# Lattice parameter c, effective hole mass and minimum direct gap of crystals of space group I-4 that contain tellurium

This table lists the lattice parameter c, effective hole mass and minimum direct gap of 6 crystals of space group I-4 that contain tellurium, calculated with PBE in Quantum ESPRESSO.

| crystal | c (Å) | hole mass (mₑ) | minimum direct gap (eV) |
|---|---|---|---|
| CsLiTeO4 | 8.2003 | 2.9 | 2.897 |
| Al2HgTe4 | 11.9523 | 0.3 | 1.081 |
| Ga2CdTe4 | 11.9915 | 0.2 | 1.049 |
| ZnGa2Te4 | 12.0026 | 0.2 | 1.038 |
| GaInHgTe4 | 12.2010 | 0.2 | 0.585 |
| MgZnCd2Te4 | 12.9615 | 0.2 | 1.092 |

A larger effective hole mass goes, for most of the crystals, with a smaller lattice parameter c. The lattice parameter c ranges from 8.2003 Å for CsLiTeO4 to 12.9615 Å for MgZnCd2Te4.